We begin with a table of 8 crystals of space group P2/m that contain antimony, giving the band gap, lattice parameter b and formation energy of each as calculated with PBEsol in the unnamed program.

```
crystal       band gap (eV)  b (Å)  formation energy (eV/atom)
In2Ag9Sb              0.000   4.14                      -0.033
CrMoSb4               0.000   3.22                       0.140
Li2YSbSe4             1.032   4.01                      -1.180
SrEuMg4Sb4            0.000   4.69                      -0.756
MnCoSb4               0.000   3.29                      -0.108
Li2YSbTe2Se2          0.596   4.16                      -0.980
TaSbO5                0.842   3.81                      -2.038
Li2YSbTe4             0.828   4.28                      -0.872
```

The formation energy and the band gap broadly move in opposite directions: the crystals with a higher formation energy are, for the most part, those with a smaller band gap. Compare Li2YSbSe4 with TaSbO5: Li2YSbSe4 has the higher formation energy, -1.180 eV/atom as against -2.038 eV/atom, and yet its band gap (1.032 eV) is larger than that of TaSbO5 (0.842 eV). Taking the 3 crystals that contain yttrium on their own, we find a mean band gap of 0.819 eV. For the remainder the mean is 0.168 eV.